Crystals that contain hydrogen compared by density and volume per atom

This table brings together 12 crystals that contain hydrogen and their density and volume per atom. The numbers come from PBE calculations run in VASP 6.6.1. The mean atomic mass is included for reference and follows from the formula alone.

```
crystal                   mean atomic mass (u)  density (g/cm³)  volume per atom (Å³)
Bi3H (Cu3Au type)                          157             9.84                 26.49
BiH (Pmma)                                 105             7.89                 22.10
NbH (P-62m)                                 47             7.33                 10.63
ZnH (CsCl type)                             33             5.53                  9.96
RbH2 (P1)                                   29             2.29                 21.17
H2Se (rutile)                               27             3.17                 14.13
HfH8 (I4/mmm)                               21             6.28                  5.48
Na7H (I-43m)                                20             1.04                 32.43
NaH (R-3m)                                  12             1.41                 14.18
Na2H5 (I4/mmm)                               7             0.82                 14.76
NaH4 (P6/mmm)                                5             0.92                  9.78
LiBH3 (cubic perovskite)                     4             1.17                  5.88
```

A higher density mostly goes with a higher mean atomic mass here, although the trend is not strict. HfH8 goes against this: its density is higher than that of RbH2 (6.28 g/cm³ against 2.29 g/cm³), yet its mean atomic mass is lower (21 u against 29 u). For RbH2, the volume per atom is 21.17 Å³, while for HfH8 it is 5.48 Å³. That difference explains why RbH2 is less dense than HfH8 despite its heavier atoms, since density is the mean atomic mass divided by the volume per atom. The 4 crystals that contain sodium have a mean density of 1.05 g/cm³. The others average 5.44 g/cm³. No crystal here goes above the density of Bi3H, which is 9.84 g/cm³, or below that of Na2H5, which is 0.82 g/cm³.